## Minimum direct gap, volume per atom and density of crystals that contain carbon: calculated values

The table lists the minimum direct gap, volume per atom and density of 13 crystals that contain carbon, calculated with r2SCAN in VASP 6.6.1. Mean atomic mass is derived from the formula, not from the calculations.

| crystal | structure | minimum direct gap (eV) | mean atomic mass (u) | volume per atom (Å³) | density (g/cm³) |
|---|---|---|---|---|---|
| GePbC2 | P-4m2 | 0.50 | 76.0 | 14.9 | 8.46 |
| SnC | P3m1 | 1.06 | 65.4 | 16.8 | 6.48 |
| LiInC | half-Heusler | 0.35 | 44.6 | 12.9 | 5.72 |
| TiC | zinc blende | 0.69 | 29.9 | 13.2 | 3.77 |
| Cs4PbTeC | R3m | 1.21 | 125.5 | 55.9 | 3.73 |
| TiSiC2 | P-4m2 | 0.82 | 25.0 | 11.8 | 3.53 |
| SiC3 | P3m1 | 3.69 | 16.0 | 8.1 | 3.28 |
| CO2 | P6_222 | 7.04 | 14.7 | 8.1 | 3.02 |
| K2PdC2 | P-3m1 | 1.56 | 41.7 | 23.9 | 2.90 |
| SiCO4 | P2_1 | 7.36 | 17.3 | 10.6 | 2.72 |
| Ca4CCl4 | I4/mmm | 1.10 | 34.9 | 21.9 | 2.65 |
| NaLiB2C2 | P-6m2 | 1.52 | 12.6 | 8.5 | 2.46 |
| CaC2 | R-3m | 4.32 | 21.4 | 17.0 | 2.09 |

Sorting by mean atomic mass shows a tendency: a higher mean atomic mass is usually paired with a larger volume per atom. One exception is LiInC against CaC2: LiInC has the higher mean atomic mass (44.6 u against 21.4 u), yet its volume per atom is smaller (12.9 Å³ against 17.0 Å³).